# Point defects in crystals that contain oxygen, calculated maximum atomic spin moment and density of states near the Fermi level

This table holds calculated maximum atomic spin moment and density of states near the Fermi level for 16 point defects in crystals that contain oxygen. The method was PBEsol, and the program was the unnamed code.

```
crystal    crystal structure                                     defect  max. spin moment of an atom (μB)  DOS within 0.4 eV of the Fermi level (states/eV per atom)
Ba2IrO4               I4/mmm                 Fe-doped, cell of 35 atoms                              3.63                                                      0.434
Cr2FeO4               spinel               Cr vacancy, cell of 27 atoms                              3.20                                                      0.291
Ba2RuPbO6               I4/m        Pb-on-Ba antisite, cell of 30 atoms                              1.38                                                      0.373
CaRuPb2O6                R-3                 Sn-doped, cell of 30 atoms                              1.20                                                      0.375
LiNiP2O7                  C2         Li-on-P antisite, cell of 33 atoms                              1.01                                                      0.292
SrNi4O8                 R-3m                  F-doped, cell of 26 atoms                              0.99                                                      0.537
BaRu2O6                P-31m                 Co-doped, cell of 27 atoms                              0.79                                                      0.490
Sr2NbRuO6               I4/m  O vacancy (4-fold site), cell of 29 atoms                              0.77                                                      0.311
HfTi2VO8                Cmm2                 Ga-doped, cell of 24 atoms                              0.70                                                      0.218
MoSn3O8                 Cmmm                                    3.12% P                              0.67                                                      0.241
In2CuO4               spinel                 Zn-doped, cell of 28 atoms                              0.66                                                      0.548
NiAg2O2                 R-3m                                    12.5% N                              0.62                                                      0.407
Sr2VO4                I4/mmm                 Fe-doped, cell of 35 atoms                              0.58                                                      0.270
AlRuO4                P2_1/c                  S-doped, cell of 36 atoms                              0.51                                                      0.568
La3Ni2O6              I4/mmm                  F-doped, cell of 33 atoms                              0.30                                                      0.268
Sr2AlMoO6              Fm-3m               Al vacancy, cell of 39 atoms                              0.10                                                      0.171
```

The density of states near the Fermi level is highest for S-doped AlRuO4 and lowest for the Al vacancy in Sr2AlMoO6. The two values are 0.568 states/eV per atom and 0.171 states/eV per atom. Plotted against the maximum atomic spin moment, the density of states near the Fermi level shows no clear pattern. Maximum atomic spin moment: 0.67 μB for MoSn3O8 with 3.12% P, 0.66 μB for Zn-doped In2CuO4. Density of states near the Fermi level: 0.241 states/eV per atom and 0.548 states/eV per atom. Close in the first, clearly apart in the second.